The values below are degree of spin polarisation near the Fermi level and net spin moment per atom of 18 crystals that contain manganese, computed with LDA as implemented in FLEUR MaX-R8.1. The crystal structures were relaxed beforehand with a different method, PBEsol.

```
crystal      structure  degree of spin polarisation (%)  net moment per atom (μB)
Ti3Mn       Cu3Au type                              1.8                       0.4
Mn2Ni4AuPd        Pmmm                              3.2                       1.1
MnFePd            P3m1                              4.2                       2.0
TiMnGa2           Cmmm                              5.8                       0.5
Mn2CoRhGe2       P-6m2                              7.7                       0.9
CaMn2Te3         P-3m1                              8.9                       1.5
MnFePt6         P4/mmm                              9.4                       1.0
MnBi         NiAs type                             10.5                       1.6
ScMnCo            Imma                             12.3                       0.3
MnFeNi6          Fm-3m                             16.8                       1.1
Mn2CoNiGe2       P-6m2                             17.0                       0.8
Ti3Mn3InAs        Amm2                             18.4                       0.5
MnCoGe2           C2/m                             20.2                       0.1
MnCrTe2          P-3m1                             23.2                       1.7
CaMn2Se3         P-3m1                             27.2                       1.6
Mn4Pt5          I4/mmm                             28.6                       1.6
MnNiRhSn         F-43m                             31.1                       1.0
Mg3Mn       Cu3Au type                             52.9                       0.8
```

In this table, net spin moment per atom and degree of spin polarisation near the Fermi level show no clear relation. Of all entries, MnFePd has the largest net spin moment per atom, 2.0 μB, and MnCoGe2 the smallest, 0.1 μB.